# Numerical results for point defects in crystals that contain titanium: distance to the site's neighbours, maximum gap near the Fermi level, change in volume per atom and maximum atomic spin moment

This table contains 6 point defects in crystals that contain titanium. For each, the distance to the site's neighbours, maximum gap near the Fermi level, change in volume per atom and maximum atomic spin moment were calculated with r2SCAN+D3(BJ)-ATM in the unnamed code.

| crystal | crystal structure | defect | mean distance to neighbours (Å) | max. gap near the Fermi level (eV) | change in volume (%) | max. spin moment of an atom (μB) |
|---|---|---|---|---|---|---|
| TiZnO3 | R-3 | Ag-doped, cell of 40 atoms | 2.229 | 2.40 | 1.70 | 0.45 |
| HfTi3O8 | Immm | V-doped, cell of 36 atoms | 1.947 | 0.92 | -0.47 | 0.79 |
| Hf3TiO8 | P-43m | Y-doped, cell of 48 atoms | 2.117 | 3.90 | 1.80 | 0.04 |
| TiO2 | P4_2/mnm | H-doped, cell of 24 atoms | 2.107 | 2.30 | 0.70 | 0.17 |
| ZrHf2TiO8 | P-42m | Ta-doped, cell of 48 atoms | 2.177 | 3.49 | -0.45 | 0.35 |
| SrTiO3 | I4/mcm | Re-doped, cell of 40 atoms | 1.975 | 1.29 | 0.68 | 1.39 |

The change in volume per atom and the maximum gap near the Fermi level tend to rise together: where the change in volume per atom is larger, the maximum gap near the Fermi level is mostly larger as well. H-doped TiO2 and Ta-doped ZrHf2TiO8 depart from this tendency. The change in volume per atom of H-doped TiO2 is larger (0.70 % against -0.45 %), but its maximum gap near the Fermi level is smaller (2.30 eV against 3.49 eV). Of all entries, Y-doped Hf3TiO8 has the largest change in volume per atom (1.80 %) and V-doped HfTi3O8 the smallest change in volume per atom (-0.47 %).